Computed mean nearest-neighbour distance and density of selected crystals of three elements

I calculated the mean nearest-neighbour distance and density for 7 crystals of three elements with MACE-MPA-0, using MACE, and list the results below. The mean atomic mass column comes from the formula alone, not from the calculations.

```
crystal	structure	mean atomic mass (u)	mean nearest-neighbour distance (Å)	density (g/cm³)
LiTbBi	half-Heusler	124.95	2.879	8.5
HfSn3Se8	I-42m	97.20	2.677	6.2
SrMg2Sb2	P-3m1	75.95	2.993	4.1
MgIn2O4	I4/mmm	45.42	1.980	6.2
CoNiSi4	Pmmn	38.33	2.315	4.8
ScAl2N3	P3m1	23.49	1.948	3.3
NaClO4	P4_2/nmc	20.41	1.649	2.3
```

At the top end of mean nearest-neighbour distance is SrMg2Sb2 with 2.993 Å. At the bottom end is NaClO4 with 1.649 Å. I see a general tendency for mean nearest-neighbour distance and mean atomic mass to increase together. SrMg2Sb2 goes against this. Its mean nearest-neighbour distance is larger than that of LiTbBi (2.993 Å against 2.879 Å), yet its mean atomic mass is lower (75.95 u against 124.95 u).